Table of formation energy and lattice parameter a for crystals of space group P3m1 that contain nitrogen

For 7 crystals of space group P3m1 that contain nitrogen, the formation energy and lattice parameter a were calculated with PBE using CP2K 2026.2, and the results are given below.

| crystal | formation energy (eV/atom) | a (Å) |
|---|---|---|
| HgGeAsN | 0.4105 | 3.8624 |
| In2SbN | 0.2329 | 3.4487 |
| In4AsN3 | 0.1820 | 3.7372 |
| InB2N3 | -0.0447 | 2.8873 |
| AlInBN3 | -0.3358 | 3.1139 |
| NbCrCN | -0.4740 | 2.8566 |
| Al6AsN5 | -1.1000 | 3.0881 |

The formation energy ranges from -1.1000 eV/atom for Al6AsN5 to 0.4105 eV/atom for HgGeAsN. For most crystals in the table, a higher formation energy is accompanied by a larger lattice parameter a. An exception to this tendency is In2SbN: its formation energy is higher than that of In4AsN3 (0.2329 eV/atom against 0.1820 eV/atom), yet its lattice parameter a is smaller (3.4487 Å against 3.7372 Å).